Here we collect 10 crystals of space group I4/mmm and list their bulk modulus, mean nearest-neighbour distance and elastic constant C13. All values were calculated with PBE, using the unnamed code.

\begin{tabular}{lrrr}
\hline
crystal & bulk modulus (GPa) & mean nearest-neighbour distance (Å) & C13 (GPa) \\
\hline
Be12Co & 129.1 & 2.1248 & 32 \\
In4Cu & 41.1 & 3.0452 & 38 \\
La2NiS4 & 64.5 & 2.6255 & 38 \\
Bi2SeO2 & 76.7 & 2.5377 & 40 \\
SrCa2F6 & 72.6 & 2.4201 & 40 \\
CuAgSn & 69.2 & 2.7428 & 63 \\
Ba3Zr2O7 & 119.2 & 2.2738 & 68 \\
Ba4TaNbAl2O12 & 153.8 & 2.1463 & 99 \\
Sc3In2N5 & 181.2 & 2.2494 & 120 \\
Pd2Si & 158.9 & 2.4827 & 138 \\
\hline
\end{tabular}

- On the whole, elastic constant C13 and bulk modulus move in the same direction here. Crystals with a higher elastic constant C13 mostly show a higher bulk modulus.
- The tendency does not hold everywhere. Take CuAgSn and Be12Co: CuAgSn has the higher elastic constant C13, 63 GPa against 32 GPa, but its bulk modulus of 69.2 GPa is lower than the 129.1 GPa of Be12Co.
- If we sort the table by elastic constant C13, Pd2Si comes out on top with 138 GPa and Be12Co at the bottom with 32 GPa.